### Point defects in crystals that contain silicon, with change in volume per atom, density of states near the Fermi level and distance to the site's neighbours

Given below are change in volume per atom, density of states near the Fermi level and distance to the site's neighbours of 9 point defects in crystals that contain silicon, as calculated with PBEsol using Quantum ESPRESSO.

| crystal | crystal structure | defect | change in volume (%) | DOS within 0.4 eV of the Fermi level (states/eV per atom) | mean distance to neighbours (Å) |
|---|---|---|---|---|---|
| Ti4Si7Ge | C2 | 14.3% Al | 2.15 | 0.442 | 2.6960 |
| TaNbSi2 | Pmm2 | 25% Ga | 1.25 | 0.420 | 2.8526 |
| SiSn7 | P-43m | C-doped, cell of 32 atoms | -2.84 | 0.133 | 2.2772 |
| NiSi2 | fluorite | Ga-doped, cell of 24 atoms | 0.11 | 0.257 | 2.3857 |
| TiCo2NiSi2 | Pmc2_1 | 25% Al | 1.33 | 0.665 | 2.5697 |
| Si5Sn | P-3m1 | 10% P | -1.02 | 0.157 | 2.3308 |
| V2Co3Si4 | P-3m1 | 16.7% Pd | 3.36 | 0.594 | 2.4727 |
| MoSiC2 | P3m1 | N-doped, cell of 48 atoms | -0.39 | 0.491 | 1.9932 |
| Si8GeC7 | Pm | 14.3% N | -1.21 | 0.170 | 1.9165 |

The largest change in volume per atom is found for V2Co3Si4 with 16.7% Pd (3.36 %), the smallest for C-doped SiSn7 (-2.84 %). A tendency is seen: as the change in volume per atom rises, the density of states near the Fermi level mostly rises with it. Against this trend, the density of states near the Fermi level of TaNbSi2 with 25% Ga (0.420 states/eV per atom) is lower than that of N-doped MoSiC2 (0.491 states/eV per atom), even though the change in volume per atom of TaNbSi2 with 25% Ga (1.25 %) is larger than that of N-doped MoSiC2 (-0.39 %).